Maximum atomic spin moment and Fermi velocity of crystals of two elements: calculated values

For 7 crystals of two elements I computed the maximum atomic spin moment and Fermi velocity with AM05 in VASP. The table gives the results.

| crystal | max. spin moment of an atom (μB) | mean Fermi velocity (×10⁵ m/s) |
|---|---|---|
| CoPd (CsCl type) | 1.935 | 2.360 |
| CoPt (P4/mmm) | 1.814 | 3.946 |
| CrN (rock salt) | 1.527 | 2.941 |
| NiPt (R-3m) | 0.746 | 3.283 |
| CoGe (CsCl type) | 0.616 | 2.927 |
| Ni3Cu (Pmmm) | 0.523 | 1.939 |
| CrB2 (P6/mmm) | 0.235 | 2.948 |

Of all entries, CoPd shows the largest maximum atomic spin moment, at 1.935 μB, while the smallest maximum atomic spin moment belongs to CrB2, at 0.235 μB. In this table I see no clear relation between the Fermi velocity and the maximum atomic spin moment. For CrN the Fermi velocity is 2.941 ×10⁵ m/s and the maximum atomic spin moment 1.527 μB. For CoGe the Fermi velocity is similar at 2.927 ×10⁵ m/s, but the maximum atomic spin moment is clearly different at 0.616 μB.